**Calculated values of mean nearest-neighbour distance, band gap, surface energy and ionisation energy for films with (11-20) faces**

The following table holds the mean nearest-neighbour distance, band gap, surface energy and ionisation energy of 15 films with (11-20) faces. Each value was obtained from a PBE calculation in the unnamed code.

| crystal | crystal structure | film | mean nearest-neighbour distance (Å) | band gap (eV) | surface energy (J/m²) | ionisation energy (eV) |
|---|---|---|---|---|---|---|
| SnPbSeS(11-20) | R3m | 8.5 Å | 2.7199 | 1.09 | 0.17 | 4.54 |
| Cd2TeSe(11-20) | P3m1 | 6.8 Å | 2.6789 | 1.66 | 0.20 | 5.61 |
| NaBiS2(11-20) | R-3m | 12.2 Å | 2.6757 | 1.70 | 0.40 | 4.88 |
| PtTeSe(11-20) | P3m1 | 3.9 Å | 2.5237 | 0.49 | 0.46 | 4.69 |
| Cd4SeS3(11-20) | P3m1 | 8.5 Å | 2.5209 | 1.75 | 0.28 | 6.04 |
| ZnSe(11-20) | wurtzite | 6.1 Å | 2.4230 | 2.24 | 0.29 | 5.92 |
| GaP(11-20) | wurtzite | 5.8 Å | 2.3518 | 1.15 | 0.70 | 5.68 |
| Zn2SeS(11-20) | P3m1 | 5.9 Å | 2.3442 | 2.35 | 0.35 | 6.00 |
| MgZn3Se2S2(11-20) | P3m1 | 4.0 Å | 2.3333 | 2.86 | 0.26 | 6.14 |
| MgS2(11-20) | R-3m | 15.9 Å | 2.2591 | 0.99 | 0.56 | 5.16 |
| GeSn4C3(11-20) | P3m1 | 7.5 Å | 2.2114 | 0.34 | 0.80 | 4.57 |
| Mg3ZnO4(11-20) | R-3m | 7.6 Å | 2.0498 | 1.30 | 1.93 | 4.65 |
| ZnGeN2(11-20) | R3m | 6.4 Å | 1.8562 | 0.71 | 1.08 | 5.60 |
| AlGaCu2O4(11-20) | P-3m1 | 4.4 Å | 1.8321 | 0.82 | 1.12 | 4.71 |
| AlBPN(11-20) | P3m1 | 7.9 Å | 1.7138 | 1.71 | 1.23 | 5.21 |

Where the surface energy is higher, the mean nearest-neighbour distance is usually smaller. The tendency does not hold for PtTeSe(11-20) and MgZn3Se2S2(11-20). Although the surface energy is higher for PtTeSe(11-20), at 0.46 J/m² compared with 0.26 J/m², its mean nearest-neighbour distance of 2.5237 Å is larger than the 2.3333 Å of MgZn3Se2S2(11-20). The 7 crystals that contain selenium have a mean surface energy of 0.29 J/m². The others average 0.98 J/m². Among these crystals, Mg3ZnO4(11-20) reaches the highest surface energy. The crystal with the lowest surface energy is SnPbSeS(11-20).